Calculated values of elastic constant C13 and elastic constant C44 across crystals of space group P4/mmm

Using PBEsol as implemented in VASP 6.6.1, we computed the elastic constant C13 and elastic constant C44 of 12 crystals of space group P4/mmm. The table below summarizes these values.

```
crystal     C13 (GPa)  C44 (GPa)
CsSnI2Br          6.0          5
Li5TiAs2N        22.2         54
Li5MoP2N         29.5         61
ZrZn4As2P2       52.4         24
Ca2TiSnO6        93.1         81
Sr2TiSnO6        93.5         95
ZnCd2Pt          98.0         46
Lu3InN4         101.9        131
Ba2TiNbO6       102.3        105
AgPd            138.0         76
CoNi            174.3        164
AlFe3Co2        176.8        139
```

- The elastic constant C44 and the elastic constant C13 largely move together, so a higher elastic constant C44 mostly comes with a higher elastic constant C13.
- The trend does not hold for Li5TiAs2N and ZrZn4As2P2. Although the elastic constant C44 of Li5TiAs2N, 54 GPa, is higher than that of ZrZn4As2P2, 24 GPa, its elastic constant C13 is lower, at 22.2 GPa against 52.4 GPa.
- The values of the elastic constant C44 span from 5 GPa, found for CsSnI2Br, to 164 GPa, found for CoNi.